Formation energy, minimum direct gap and density of crystals that contain niobium

This table holds calculated formation energy, minimum direct gap and density for 11 crystals that contain niobium. The method is LDA, and the program is VASP 6.6.1. Mean atomic mass is given for reference. It is determined by the formula, not computed.

| crystal | structure | formation energy (eV/atom) | minimum direct gap (eV) | mean atomic mass (u) | density (g/cm³) |
|---|---|---|---|---|---|
| NaNbAg2S4 | I-42m | -0.70 | 0.9 | 57.5 | 4.188 |
| LiNbN2 | R-3m | -1.05 | 1.3 | 32.0 | 4.403 |
| TaNbAg2O6 | R-3 | -2.24 | 1.4 | 58.6 | 8.357 |
| K2TaNbO6 | P4mm | -2.94 | 1.9 | 44.8 | 5.916 |
| YTi2NbO8 | I-4 | -3.46 | 2.5 | 33.8 | 5.341 |
| Na2TaNbO6 | R3 | -2.94 | 2.7 | 41.6 | 5.991 |
| LaNbSiGeO8 | I-4m2 | -2.92 | 2.7 | 38.4 | 5.348 |
| LuHf2NbO8 | Cmm2 | -3.69 | 2.7 | 62.7 | 8.517 |
| NbInPb2O6 | Amm2 | -2.12 | 2.9 | 71.8 | 8.596 |
| Li2TaNbO6 | R-3 | -3.00 | 3.0 | 38.4 | 6.195 |
| Li2TaNbO6 | Amm2 | -2.80 | 3.4 | 38.4 | 4.757 |

The density ranges from 4.188 g/cm³ for NaNbAg2S4 up to 8.596 g/cm³ for NbInPb2O6. Crystals with a higher density mostly have a higher mean atomic mass too. Compare LaNbSiGeO8 and NaNbAg2S4. The density of LaNbSiGeO8 is higher, 5.348 g/cm³ against 4.188 g/cm³, but its mean atomic mass is lower: 38.4 u against 57.5 u. NaNbAg2S4 is less dense than LaNbSiGeO8 despite its heavier atoms. The whole effect comes from the volume per atom, 22.794 Å³ for NaNbAg2S4 and 11.916 Å³ for LaNbSiGeO8, because density is mean atomic mass over that volume. If we group by whether the crystals contain lithium, the 3 that do average 5.118 g/cm³ in density, and the others 6.532 g/cm³.